The Young's modulus and elastic constant C12 of crystals of space group I-4

Below are calculated values for 13 crystals of space group I-4. The table gives the Young's modulus and elastic constant C12, computed with PBEsol in GPAW.

| crystal | Young's modulus (GPa) | C12 (GPa) |
|---|---|---|
| AlSbO4 | 28.7 | -7.43 |
| BBiO4 | 31.7 | 8.13 |
| AlAsO4 | 41.0 | -10.02 |
| YPS4 | 42.3 | 14.93 |
| AlGaCdTe4 | 43.7 | 18.58 |
| AlPO4 | 46.7 | -23.91 |
| ZnGaInTe4 | 47.6 | 29.57 |
| GaCuHg2Se4 | 54.6 | 53.07 |
| AlNO4 | 68.6 | 11.67 |
| Ga5Sb4As | 82.5 | 34.72 |
| ZnCu2SiS4 | 98.3 | 73.36 |
| Zn2GeSnP4 | 113.5 | 57.33 |
| YTaGe2O8 | 217.4 | 172.57 |

As a tendency, the Young's modulus is higher in crystals whose elastic constant C12 is higher. BBiO4 and AlPO4 break the tendency. With 8.13 GPa, BBiO4 has a higher elastic constant C12 than AlPO4, which has -23.91 GPa. Yet the Young's modulus of BBiO4, 31.7 GPa, is lower than that of AlPO4, 46.7 GPa.

Not every crystal here is known to exist. Some are only hypothetical, and the calculations cannot tell which can be made.